## Change in volume per atom, substitution energy and distance to the site's neighbours of manganese-doped crystals

All 11 manganese-doped crystals in the table were run with PBEsol in the unnamed plane-wave code, and the columns give change in volume per atom, substitution energy and distance to the site's neighbours.

| crystal | crystal structure | defect | change in volume (%) | substitution energy (eV) | mean distance to neighbours (Å) |
|---|---|---|---|---|---|
| TaCo3 | Cu3Au type | Mn-doped, cell of 32 atoms | 0.356 | 0.457 | 2.5479 |
| Co2B | I4/mcm | Mn-doped, cell of 24 atoms | 0.403 | -0.169 | 2.4404 |
| ZrTiH2 | Pmmm | Mn-doped, cell of 32 atoms | -1.050 | 1.204 | 1.7727 |
| FeGe2 | I4/mcm | Mn-doped, cell of 24 atoms | 0.359 | 0.004 | 2.4942 |
| KNi2Se2 | I4/mmm | Mn-doped, cell of 25 atoms | 1.204 | -0.367 | 2.3952 |
| Ti3Ga | P6_3/mmc | Mn-doped, cell of 24 atoms | -1.566 | 0.618 | 2.7516 |
| Al5Mo | P6_322 | Mn-doped, cell of 36 atoms | -1.098 | 0.807 | 2.7385 |
| Cu3PSe4 | Pmn2_1 | Mn-doped, cell of 32 atoms | 1.340 | 0.508 | 2.4224 |
| FeSi | CsCl type | Mn-doped, cell of 32 atoms | -0.006 | -0.007 | 2.3549 |
| TiNbRu2 | P4/mmm | Mn-doped, cell of 32 atoms | -0.640 | 0.052 | 2.6163 |
| Ge2Sn | P3m1 | Mn-doped, cell of 24 atoms | -2.512 | 1.573 | 2.4134 |

Mostly, the crystals with a larger change in volume per atom show a lower substitution energy. Mn-doped Cu3PSe4 goes against this: its change in volume per atom is larger than that of Mn-doped FeSi (1.340 % against -0.006 %), yet its substitution energy is higher, 0.508 eV against -0.007 eV. One more exception concerns Mn-doped ZrTiH2 and Mn-doped Ti3Ga. The change in volume per atom is -1.050 % for Mn-doped ZrTiH2 and -1.566 % for Mn-doped Ti3Ga, so the change in volume per atom of Mn-doped ZrTiH2 is larger. Even so, Mn-doped ZrTiH2 ends up with a substitution energy of 1.204 eV, which is higher than the 0.618 eV of Mn-doped Ti3Ga. Mn-doped Ge2Sn has the highest substitution energy here (1.573 eV), and Mn-doped KNi2Se2 the lowest (-0.367 eV).

All defects here are neutral, with energies given for atoms exchanged with the pure elements.